We look at 6 crystals of space group Pmmm that contain copper in this table. The transverse speed of sound and Fermi velocity were calculated with PBEsol, using the unnamed plane-wave code.

```
crystal	transverse speed of sound (km/s)	mean Fermi velocity (×10⁵ m/s)
Zn2NiCu	2.43	6.67
NiCuPdSn	2.41	5.86
TiTaCu2	2.31	4.01
TiNbCu2	2.60	3.94
AlNiCuIr	2.68	3.74
TiCu2Mo	2.69	3.67
```

The Fermi velocity and the transverse speed of sound mostly move in opposite directions here. Where the Fermi velocity is higher, the transverse speed of sound is usually lower. Take Zn2NiCu and TiTaCu2. The Fermi velocity of Zn2NiCu is higher, 6.67 ×10⁵ m/s against 4.01 ×10⁵ m/s. But its transverse speed of sound is higher, 2.43 km/s against 2.31 km/s. Of all crystals here, TiCu2Mo has the highest transverse speed of sound: 2.69 km/s. TiTaCu2 has the lowest transverse speed of sound: 2.31 km/s.